Computed band gap on the k-point mesh and formation energy for crystals of four elements

Values for band gap on the k-point mesh and formation energy of 11 crystals of four elements come from PBE+U calculations run in VASP 6.6.1. Gaps under 0.1 eV are given as zero.

| crystal | structure | gap on the k-point mesh (eV) | formation energy (eV/atom) |
|---|---|---|---|
| CrAgSnO4 | Imma | 0.5 | −1.752 |
| MgMnBO4 | Ccc2 | 2.4 | −2.555 |
| Ba2DyCoO5 | P2_1 | 1.7 | −2.865 |
| NaZrNiF7 | Cmcm | 5.1 | −3.324 |
| FeNiGe2O6 | C2/c | 1.6 | −1.856 |
| NaLi3Mn2F12 | P-3 | 3.1 | −2.878 |
| RbVAgO3 | Cmcm | 1.6 | −1.811 |
| Li4Eu3TmSn4 | P6_3mc | 0.0 | −0.537 |
| CaPrCrO4 | Cmc2_1 | 3.3 | −3.147 |
| Na2AlFeF7 | Imma | 3.6 | −3.240 |
| TaCr3TlO9 | P-6c2 | 1.3 | −2.170 |

Where the formation energy is higher, the band gap on the k-point mesh is mostly smaller. An exception: RbVAgO3 has a higher formation energy than TaCr3TlO9 (−1.811 eV/atom, −2.170 eV/atom), and still its band gap on the k-point mesh is larger (1.6 eV, 1.3 eV).